Crystals of space group Pm-3m, calculated maximum zone-centre phonon frequency without LO shift and mean nearest-neighbour distance

This table holds calculated maximum zone-centre phonon frequency without LO shift and mean nearest-neighbour distance for 9 crystals of space group Pm-3m. The method is PBEsol, and the program is VASP. Mean atomic mass comes from the formula, not from the calculations.

| crystal | max. phonon at Γ, no LO shift (cm⁻¹) | mean atomic mass (u) | mean nearest-neighbour distance (Å) |
|---|---|---|---|
| LaAl6 | 587.0 | 43 | 2.671 |
| V4N | 731.4 | 44 | 2.104 |
| Cr3GaN | 684.7 | 48 | 2.045 |
| Ti3CdC | 673.2 | 54 | 2.270 |
| Ca3SnS | 373.6 | 54 | 2.838 |
| Cr3InN | 591.4 | 57 | 2.096 |
| Al3InSe4 | 184.8 | 64 | 2.763 |
| ZrRu3C | 549.4 | 81 | 2.192 |
| Ba3AsN | 117.8 | 100 | 2.922 |

Mean nearest-neighbour distance ranges from 2.045 Å for Cr3GaN to 2.922 Å for Ba3AsN. Crystals with a larger mean nearest-neighbour distance mostly have a lower maximum zone-centre phonon frequency without LO shift. Against this tendency, the mean nearest-neighbour distance of LaAl6 exceeds that of ZrRu3C (2.671 Å against 2.192 Å), while its maximum zone-centre phonon frequency without LO shift is higher: 587.0 cm⁻¹ against 549.4 cm⁻¹.